Computed gap between filled and empty levels and maximum atomic spin moment for point defects in crystals that contain hafnium

This table gathers 13 point defects in crystals that contain hafnium and gives the gap between filled and empty levels and maximum atomic spin moment of each, as PBEsol predicts them in VASP.

```
crystal	crystal structure	defect	gap between filled and empty levels (eV)	max. spin moment of an atom (μB)
ZrHfTi2O8	Cmm2	12.5% P	0.000	0.315
MgHfTiO5	Amm2	Ta-doped, cell of 48 atoms	0.137	0.326
HfGeO4	P6_3mc	As-doped, cell of 36 atoms	1.155	0.373
HfWO5	Pmc2_1	5% P	1.061	0.382
Sr2HfTiO6	I4/m	16.7% N	0.000	0.479
Ba2HfTiO6	Pmm2	8.33% N	0.000	0.486
Li8HfO6	R-3	8.33% N	0.354	0.500
HfSnO4	I4_1md	6.25% N	0.619	0.526
HfTi3O8	Cm	Ti vacancy (site 1 of 3), cell of 35 atoms	0.000	0.562
ZrHfSi2O8	I-4m2	Si vacancy (site 2 of 2), cell of 47 atoms	0.064	0.699
HfO2	P4_2/nmc	Cu-doped, cell of 24 atoms	0.362	0.968
HfTi2VO8	P2/m	Li interstitial, cell of 25 atoms	0.000	1.351
Hf2TiVO8	Pm	Cl-doped, cell of 24 atoms	0.065	1.602
```

Split the table in two: 7 crystals contain titanium and average a gap between filled and empty levels of 0.029 eV, and the remaining ones average 0.603 eV. The maximum atomic spin moment and the gap between filled and empty levels show no clear relation in this table.